Crystals of the WC type and their elastic constant C11, lattice parameter c and elastic constant C12

Calculations with PBE in SIESTA 5.4.2 provided the elastic constant C11, lattice parameter c and elastic constant C12 for the 10 crystals of the WC type in the following table.

```
crystal  C11 (GPa)  c (Å)  C12 (GPa)
TaN          643.6  2.902        211
NbCu         168.0  4.686        210
NbN          574.6  2.886        208
CuIr         424.3  4.360        205
WN           643.9  2.908        193
TaCu         258.6  4.622        180
MoN          613.3  2.854        180
TiCu         111.7  4.575        144
WP           361.8  3.222        132
MoP          333.4  3.204        119
```

Across the table, lattice parameter c and elastic constant C11 tend to move in opposite directions: where the lattice parameter c is larger, the elastic constant C11 is mostly lower. Compared with MoP, CuIr has the larger lattice parameter c (4.360 Å against 3.204 Å), but its elastic constant C11, 424.3 GPa, is higher than the 333.4 GPa of MoP. At 643.9 GPa, the elastic constant C11 of WN is the highest in the table, while TiCu has the lowest, 111.7 GPa. A mean elastic constant C11 of 618.9 GPa holds for the 4 crystals that contain nitrogen, against 276.3 GPa for all others.